The table lists 8 crystals of space group I-4m2 that contain iodine together with their band gap and mean nearest-neighbour distance. All values were calculated with PBEsol in Quantum ESPRESSO.

\begin{tabular}{lrr}
\hline
crystal & band gap (eV) & mean nearest-neighbour distance (Å) \\
\hline
MgScS2I & 2.03 & 2.5475 \\
MgScSe2I & 1.70 & 2.6480 \\
Cu2AgI3 & 1.02 & 2.6100 \\
MgScTe2I & 0.77 & 2.8215 \\
InAg2IN2 & 0.00 & 2.3452 \\
ScCu2IN2 & 0.00 & 2.1477 \\
GaCu2IN2 & 0.00 & 2.1526 \\
Au4IN & 0.00 & 2.2189 \\
\hline
\end{tabular}

Take MgScS2I 2.03 eV, MgScSe2I 1.70 eV, MgScTe2I 0.77 eV. From one member to the next, a single element is replaced by the one below it in its group. Each step decreases the band gap. Compare any two crystals in the table. In most cases, the one with the larger mean nearest-neighbour distance also has the larger band gap.

MgScTe2I and MgScS2I run against this tendency. Although MgScTe2I has the larger mean nearest-neighbour distance (2.8215 Å, compared with 2.5475 Å for MgScS2I), its band gap of 0.77 eV is smaller than the 2.03 eV of MgScS2I. Consider only the 4 crystals that contain nitrogen. Their mean band gap comes to 0.00 eV. The remaining crystals give a mean of 1.38 eV.

A calculation like this cannot settle whether a crystal can be made. Several of the crystals here exist only on paper.